Table of net spin moment per atom and density of states near the Fermi level for films with (100) faces

The following table covers 9 films with (100) faces. The net spin moment per atom and density of states near the Fermi level given there were calculated in the unnamed plane-wave code with r2SCAN.

```
crystal           crystal structure                     film  net moment per atom (μB)  DOS within 0.2 eV of the Fermi level (states/eV per atom)
MnGa2Ni4Re(100)                   –   8 Å, Re at the surface                      0.82                                                        0.7
Zr2TiVSi4(100)                    –    8 Å, V at the surface                      0.29                                                        0.5
CaVO3(100)                        –    8 Å, O at the surface                      0.20                                                        0.2
MnGaNi2(100)                      –   8 Å, Mn at the surface                      1.21                                                        0.6
VNi4Si2Ge(100)                    –    9 Å, V at the surface                      0.29                                                        0.4
YMnAl(100)                        –  10 Å, Al at the surface                      1.19                                                        0.8
Y5Mn5Al3Ga2(100)                  –  10 Å, Ga at the surface                      1.21                                                        0.8
VO2(100)                       Pnma                    4.6 Å                      0.33                                                        0.3
Ta5V3Pd(100)                      –   10 Å, V at the surface                      0.75                                                        1.1
```

Averaged over the 5 crystals that contain vanadium, the net spin moment per atom is 0.37 μB. For the remaining crystals it is 1.11 μB. Crystals with a larger net spin moment per atom tend, on the whole, to have a higher density of states near the Fermi level as well. This does not hold for MnGaNi2(100) and Ta5V3Pd(100). The net spin moment per atom of MnGaNi2(100) is larger, at 1.21 μB against 0.75 μB, but its density of states near the Fermi level is lower, at 0.6 states/eV per atom against 1.1 states/eV per atom.